## Crystals that contain bismuth and their computed formation energies

I calculated the formation energies of 18 crystals that contain bismuth with PBE, using GPAW, and put the results in the table below. I didn't compute the mean atomic mass. It is simply worked out from the formula.

| crystal | structure | mean atomic mass (u) | formation energy (eV/atom) |
|---|---|---|---|
| KBiO3 | R-3c | 59.21 | −1.087 |
| NaBiSe2 | R-3m | 97.48 | −0.736 |
| ZnBi2S4 | I-42d | 87.37 | −0.430 |
| Ba3Mg2Hf3Bi10 | Amm2 | 171.44 | −0.250 |
| InBiTeS2 | Imm2 | 103.10 | −0.242 |
| BiSbS3 | Cc | 85.38 | −0.240 |
| Ga6BiSbAs4 | P-4m2 | 87.40 | −0.224 |
| BiSb7Te3Se3 | Cm | 120.07 | −0.126 |
| YGaBi2 | P3m1 | 144.15 | −0.110 |
| GaIn3Bi2As2 | P-4m2 | 122.75 | −0.102 |
| Al2BiSb | I-42d | 96.18 | −0.062 |
| In4Bi3Sb | Pmma | 151.00 | 0.002 |
| Ni3Bi4 | C2/m | 144.57 | 0.015 |
| GaTlBi2 | P3m1 | 173.02 | 0.129 |
| Zn2Bi | P6/mmm | 113.25 | 0.159 |
| MnCoBi4 | P2/m | 158.30 | 0.169 |
| TlBi | zinc blende | 206.68 | 0.170 |
| AgBi2 | P6/mmm | 175.28 | 0.210 |

I get the highest formation energy for AgBi2, 0.210 eV/atom, and the lowest formation energy for KBiO3, −1.087 eV/atom. In general, the formation energy and the mean atomic mass go up together here. Where the formation energy is higher, the mean atomic mass tends to be higher too. One case that doesn't fit is Al2BiSb compared with Ba3Mg2Hf3Bi10. The formation energy of Al2BiSb is −0.062 eV/atom and that of Ba3Mg2Hf3Bi10 is −0.250 eV/atom, but the mean atomic mass of Al2BiSb (96.18 u) is lower than the 171.44 u of Ba3Mg2Hf3Bi10.